**Computed band gaps of crystals of space group P1 that contain sulfur**

The following band gaps of 6 crystals of space group P1 that contain sulfur were calculated with VASP 6.6.1 at the PBE0 level. Structures used here come from an earlier relaxation with r2SCAN. The mean atomic mass is not a calculated result but follows from the formula.

| crystal | mean atomic mass (u) | band gap (eV) |
|---|---|---|
| Li4Mg2Sn2SeS7 | 38.6 | 4.23 |
| Zn2CdSe2S | 72.2 | 2.89 |
| Hf2Sn2TeSe4S3 | 94.5 | 2.29 |
| HfSnTeSe2S | 102.5 | 2.10 |
| Hf2Sn2Te3Se4S | 110.4 | 1.92 |
| CdCu2SnSe2S2 | 72.5 | 1.53 |

- The mean atomic mass tends to run against the band gap: a larger band gap usually comes with a lower mean atomic mass.
- HfSnTeSe2S and CdCu2SnSe2S2 go against this tendency: HfSnTeSe2S has the larger band gap (2.10 eV against 1.53 eV), yet its mean atomic mass is higher (102.5 u against 72.5 u).
- The band gap of Li4Mg2Sn2SeS7, 4.23 eV, is the largest band gap listed, while that of CdCu2SnSe2S2, 1.53 eV, is the smallest band gap.